**Lead vacancies in crystals that contain lead: maximum shift of a host atom and defect formation energy**

The maximum shift of a host atom and defect formation energy given here for 11 lead vacancies in crystals that contain lead are computed values. They come from PET-MAD-S 1.6 calculations carried out with UPET 0.3.1.

```
crystal	crystal structure	defect	max. shift of a host atom (Å)	defect formation energy (eV)
PbS	rock salt	Pb vacancy, cell of 31 atoms	0.08	2.1
SnPb4TeSe4	R3m	Pb vacancy (site 1 of 4), cell of 29 atoms	0.13	1.1
CdPbSe2	R-3m	Pb vacancy, cell of 27 atoms	0.13	1.9
CdPbTeSe	R3m	Pb vacancy, −0.5% biaxial strain in the (0001) plane, cell of 27 atoms	0.19	1.6
Pb3TeSe2	P2/m	Pb vacancy (site 4 of 4), cell of 23 atoms	0.19	1.5
Pb2SeS	R-3m	Pb vacancy, cell of 27 atoms	0.20	1.7
Sn2Pb3SeS4	Cm	Pb vacancy (site 3 of 3), cell of 29 atoms	0.22	1.2
Na2CdPb	F-43m	Pb vacancy, cell of 31 atoms	0.35	1.6
PbTiO3	P4mm	Pb vacancy, cell of 29 atoms	0.59	4.5
SnPb	zinc blende	Pb vacancy, cell of 31 atoms	0.68	1.6
SiGe2Pb	P3m1	Pb vacancy (next to 3 Ge and 1 Si), cell of 31 atoms	0.76	1.5
```

Knowing the maximum shift of a host atom of a crystal in this table does not help predict its defect formation energy. The defect formation energy of the Pb vacancy in PbTiO3 is the highest in this set, at 4.5 eV. At the other end, the Pb vacancy in SnPb4TeSe4 has a defect formation energy of 1.1 eV.

Each defect is neutral. The energies are computed with the pure elements as the source and sink of exchanged atoms.